Below are 11 point defects in crystals that contain sulfur. For each one, the table gives maximum gap near the Fermi level, outward shift of the neighbours and maximum shift of a host atom. The values come from rev-vdW-DF2 calculations in VASP.

```
crystal,crystal structure,defect,max. gap near the Fermi level (eV),mean outward shift of neighbours (Å),max. shift of a host atom (Å)
Ge3SnS4,Pm,"Ge-on-Sn antisite, cell of 32 atoms",1.07,-0.09,0.1
BPS4,I222,"P-on-S antisite, +2.4% biaxial strain in the (001) plane, cell of 36 atoms",0.93,-0.01,0.1
W3MoSe7S,P3m1,"S-on-Se antisite (site 7 of 7), cell of 36 atoms",0.81,-0.04,0.0
SbSI,Pnma,"Sb-on-S antisite, cell of 24 atoms",0.74,0.08,0.2
W2Mo2Se7S,Pm,"Se vacancy (site 4 of 7), cell of 23 atoms",0.51,-0.07,0.1
Mo2Te2SeS,P3m1,"S-on-Se antisite, cell of 24 atoms",0.49,-0.03,0.0
MnPS3,C2/m,"Mn vacancy, cell of 29 atoms",0.37,0.08,0.1
W2Mo2SeS7,P3m1,"S vacancy (site 2 of 7), cell of 35 atoms",0.36,0.00,0.1
WS2,P6_3/mmc,"S-on-W antisite, cell of 24 atoms",0.33,0.03,0.1
PtSnS4,P3m1,"Pt-on-S antisite (site 4 of 4), cell of 24 atoms",0.31,-0.09,0.2
WMo3Te4S4,Pm,"S vacancy (site 1 of 4), cell of 23 atoms",0.26,-0.06,0.1
```

The largest maximum gap near the Fermi level in the table belongs to the Ge-on-Sn antisite in Ge3SnS4. The smallest belongs to the S vacancy in WMo3Te4S4. Knowing the maximum gap near the Fermi level of a crystal here does not help to guess its maximum shift of a host atom.